Crystals of space group R3, calculated band gap and density

The table below lists band gap and density for 12 crystals of space group R3, calculated with PBEsol in VASP.

```
crystal         band gap (eV)  density (g/cm³)
LaAlO3                   3.98            5.742
Ca2VBO6                  2.87            3.466
YScBi2O6                 2.44            7.378
LuAlGa2S6                1.29            4.630
Zn2Cd2GeSn3O12           1.28            6.867
Mg2Zn3CdO6               1.19            5.019
LaFeBi2O6                1.00            8.012
TiFe2PbO6                0.69            6.867
AgAu3Sn4                 0.00           11.407
Nb3V3GaGe                0.00            7.964
GaAuSn2O6                0.00            8.327
Mn3MoGe4                 0.00            8.416
```

Values of density range from 3.466 g/cm³ for Ca2VBO6 to 11.407 g/cm³ for AgAu3Sn4. Crystals with a higher density mostly have a smaller band gap. YScBi2O6 and Mg2Zn3CdO6 run against this tendency. YScBi2O6 has the higher density, 7.378 g/cm³ against 5.019 g/cm³, yet its band gap is larger: 2.44 eV against 1.19 eV.